For 11 cadmium-doped crystals we calculated the change in volume per atom and maximum gap near the Fermi level with PBEsol, running VASP, and the results are summarised below.

```
crystal     crystal structure                                                                 defect  change in volume (%)  max. gap near the Fermi level (eV)
Ga3InN4                  P3m1                                             Cd-doped, cell of 32 atoms                   2.2                                0.58
LiAg2Br3                 Cmmm                                             Cd-doped, cell of 24 atoms                   1.9                                0.34
ScAlN2                     Cm  Cd-doped, +1.5% biaxial strain in the (10-10) plane, cell of 36 atoms                   1.4                                2.58
GaP               zinc blende                                             Cd-doped, cell of 32 atoms                   1.2                                1.45
GaAlP2                    R3m                                             Cd-doped, cell of 32 atoms                   1.0                                1.21
In2O3                    R-3c                                             Cd-doped, cell of 30 atoms                   0.7                                0.80
Al3In2AsP4               Imm2                                             Cd-doped, cell of 30 atoms                  −0.3                                1.25
GaIn3P4                   R3m                                             Cd-doped, cell of 32 atoms                  −0.3                                0.38
AlGaInAs3                Pmm2                                             Cd-doped, cell of 24 atoms                  −0.3                                0.22
Al2InAsP2                Imm2                                             Cd-doped, cell of 30 atoms                  −0.3                                0.92
SrO                 rock salt                                             Cd-doped, cell of 32 atoms                  −1.5                                2.87
```

Cd-doped SrO has the largest maximum gap near the Fermi level in the table (2.87 eV), and Cd-doped AlGaInAs3 the smallest maximum gap near the Fermi level (0.22 eV). Across these crystals, the change in volume per atom shows no clear trend with the maximum gap near the Fermi level. Splitting the table, the 6 crystals that contain indium give a mean maximum gap near the Fermi level of 0.69 eV, the remainder 1.69 eV.